# Crystals that contain tantalum: effective electron mass and band gap

The table below lists effective electron mass and band gap for 11 crystals that contain tantalum. These are calculated values, obtained with GLLB-SC using GPAW 26.7.0. All structures used here come from an earlier relaxation with r2SCAN. The mean atomic mass column comes from the chemical formula alone, not from the calculations.

```
crystal	structure	mean atomic mass (u)	electron mass (mₑ)	band gap (eV)
TaN	I4_1md	97	0.5	1.02
Ta3N5	Imm2	77	1.6	2.69
TaNO	P2_1/c	70	1.0	3.57
Ta2O5	Pbam	63	0.9	5.43
NaTaN2	R-3m	58	0.7	2.62
Ta2SbAsO8	P1	57	1.8	4.00
ScTaO4	I-4m2	48	0.7	5.24
Y2TaNbO8	P2	48	5.0	6.10
TaVO5	Pmm2	45	2.6	2.19
Na2TaNbO6	Fm-3m	42	0.5	4.17
TaAlSiGeO8	I-4m2	36	1.2	6.43
```

Comparing the effective electron mass with the band gap across the table, no obvious trend shows up.